Below are the density, volume per atom and net spin moment per atom for 18 crystals that contain manganese, calculated with r2SCAN as implemented in VASP 6.6.1.

| crystal | density (g/cm³) | volume per atom (Å³) | net moment per atom (μB) |
|---|---|---|---|
| MnFe2PdPt2 (P4/mmm) | 12.91 | 14.22 | 1.92 |
| MnNiRhPb (F-43m) | 11.34 | 15.51 | 1.25 |
| Mn2FePd4Pt (Pmm2) | 11.09 | 14.72 | 1.64 |
| Mn2Co4PbSb (P4/mmm) | 10.28 | 13.62 | 1.39 |
| ThMn2 (P6_3/mmc) | 9.29 | 20.36 | 2.13 |
| Mn3CrCo4Ge4 (C2/m) | 8.09 | 12.72 | 1.37 |
| Mn4In5Ni (P4/mmm) | 7.91 | 17.89 | 1.50 |
| MnPdSb (half-Heusler) | 7.86 | 19.95 | 1.41 |
| MnWO4 (P2/c) | 7.30 | 11.48 | 0.83 |
| ScMnFeBiO6 (R3) | 6.82 | 11.22 | 0.70 |
| Sr2MnWO6 (Fm-3m) | 6.49 | 13.04 | 0.50 |
| MnCdSe2 (P-3m1) | 6.20 | 21.77 | 1.25 |
| Mn2AlB2 (Cmmm) | 5.92 | 8.90 | 0.19 |
| Ba3Mn2O8 (R-3m) | 5.34 | 15.56 | 0.31 |
| MnHO2 (Cmcm) | 4.19 | 8.72 | 1.00 |
| MgMnTeSe (Pmm2) | 4.11 | 28.89 | 0.00 |
| MnCdS2 (Cm) | 4.09 | 23.51 | 0.00 |
| Na3MnPCO7 (P2_1/m) | 3.03 | 11.75 | 0.38 |

- As a rough rule in this table, the density is higher for crystals whose net spin moment per atom is larger, although not every pair follows it.
- One pair that goes against the trend is Mn4In5Ni and MnNiRhPb. The net spin moment per atom is 1.50 μB for Mn4In5Ni and 1.25 μB for MnNiRhPb, while the density is 7.91 g/cm³ and 11.34 g/cm³, so the density of Mn4In5Ni is lower despite its larger net spin moment per atom.
- Averaged over the 3 entries that contain palladium, the net spin moment per atom is 1.66 μB, while the remaining crystals average 0.85 μB.